Listed below are the minimum direct gaps of 9 crystals that contain molybdenum, as calculated with B3LYP in PySCF. These calculations start from structures that had already been relaxed with PBE+D3(BJ). The column for mean atomic mass comes straight from the formula of each crystal, not from the calculations.

```json
[
  {"crystal": "MoSe2", "structure": "P6_3/mmc", "minimum direct gap (eV)": 2.440, "mean atomic mass (u)": 84.6},
  {"crystal": "WMoSe3S", "structure": "P3m1", "minimum direct gap (eV)": 1.883, "mean atomic mass (u)": 91.5},
  {"crystal": "WMoSe4", "structure": "P-6m2", "minimum direct gap (eV)": 2.233, "mean atomic mass (u)": 99.3},
  {"crystal": "MoSeS", "structure": "P-6m2", "minimum direct gap (eV)": 1.732, "mean atomic mass (u)": 69.0},
  {"crystal": "Mo2TeSe2S", "structure": "P3m1", "minimum direct gap (eV)": 1.622, "mean atomic mass (u)": 84.9},
  {"crystal": "WMoTe4", "structure": "P-6m2", "minimum direct gap (eV)": 1.891, "mean atomic mass (u)": 131.7},
  {"crystal": "MoTeSe", "structure": "R3m", "minimum direct gap (eV)": 2.263, "mean atomic mass (u)": 100.8},
  {"crystal": "MoS2", "structure": "P6_3/mmc", "minimum direct gap (eV)": 2.745, "mean atomic mass (u)": 53.4},
  {"crystal": "Mo2TeS3", "structure": "P3m1", "minimum direct gap (eV)": 1.766, "mean atomic mass (u)": 69.3}
]
```

No clear connection between mean atomic mass and minimum direct gap can be seen in these data. Similar mean atomic mass (84.6 u for MoSe2, 84.9 u for Mo2TeSe2S) goes here with a clearly different minimum direct gap (2.440 eV and 1.622 eV). The largest minimum direct gap in the table belongs to MoS2, at 2.745 eV, and the smallest to Mo2TeSe2S, at 1.622 eV.